Calculations with PBEsol+D3(BJ) in Quantum ESPRESSO give the volume per atom, lattice parameter c and minimum direct gap for the 8 crystals of space group P-4m2 in the table below. We include the mean atomic mass for reference. It comes from the chemical formula, not from the calculations.

```
crystal   mean atomic mass (u)  volume per atom (Å³)  c (Å)  minimum direct gap (eV)
ZnCdTe2                 108.25                  29.8  6.249                    0.966
GaAlSb2                  85.06                  27.9  6.059                    0.633
ZnCdSe2                  83.93                  24.3  5.855                    0.797
GaAlAs2                  61.64                  22.2  5.611                    1.154
CdZnS2                   60.48                  21.1  5.605                    1.442
GaAlP2                   39.66                  19.8  5.403                    1.493
CsLiSnN2                 57.31                  18.4  6.691                    0.935
GaAlN2                   31.18                  10.8  4.400                    2.894
```

Of all the crystals in the table, ZnCdTe2 has the largest volume per atom, 29.8 Å³, and GaAlN2 the smallest, 10.8 Å³. Crystals with a larger volume per atom mostly have a higher mean atomic mass as well. One exception: GaAlP2 has a larger volume per atom than CsLiSnN2 (19.8 Å³ against 18.4 Å³), while its mean atomic mass is lower (39.66 u against 57.31 u). The mean volume per atom is 25.1 Å³ for the 3 crystals that contain cadmium and 19.8 Å³ for all the others.